### Computed density, density of states near the Fermi level and volume per atom for crystals that contain gold

The table lists the calculated density, density of states near the Fermi level and volume per atom of 14 crystals that contain gold, obtained at the PBEsol level with the unnamed plane-wave code.

\begin{tabular}{lrrrr}
\hline
crystal & structure & density (g/cm³) & DOS within 0.2 eV of the Fermi level (states/eV per atom) & volume per atom (Å³) \\
\hline
BaAuSi2Ge & I4mm & 7.402 & 0.234 & 20.78 \\
GaInAu2O4 & C2/m & 10.066 & 0.143 & 13.25 \\
YGaAu & P6\_3/mmc & 9.761 & 0.449 & 20.16 \\
AlCu5Au2 & I4/mmm & 11.676 & 0.292 & 13.13 \\
Na2Au & I4/mcm & 5.475 & 0.299 & 24.56 \\
SrAuGe3 & I4mm & 7.854 & 0.251 & 21.25 \\
InAuSn2 & P4/mmm & 9.799 & 0.393 & 23.27 \\
BeAu & P2\_13 & 13.530 & 0.253 & 12.64 \\
Au4SiPbAs2P2 & Amm2 & 10.117 & 0.356 & 20.27 \\
NiAuSn6Bi2 & C2 & 9.343 & 0.468 & 24.63 \\
InAuSn & R-3m & 9.930 & 0.365 & 24.00 \\
Au3Sn & P6\_3/mmc & 15.770 & 0.300 & 18.68 \\
AuSi2Sb2 & C2/c & 7.361 & 0.285 & 22.41 \\
Au6GeSn & Pmm2 & 15.957 & 0.281 & 17.86 \\
\hline
\end{tabular}

Crystals with a larger volume per atom mostly had a lower density. The tendency did not hold for InAuSn and BaAuSi2Ge. Although InAuSn had the larger volume per atom, 24.00 Å³ against 20.78 Å³, its density was higher (9.930 g/cm³ against 7.402 g/cm³). Although InAuSn had the larger volume per atom, it was still the denser of the two. Its atoms were heavier on average, at 143.5 u compared with 92.6 u for BaAuSi2Ge, and density is simply mean atomic mass over volume per atom. The density ranged from 5.475 g/cm³ for Na2Au to 15.957 g/cm³ for Au6GeSn. The mean density was 12.160 g/cm³ for the 5 crystals that contain tin and 9.249 g/cm³ for the remainder.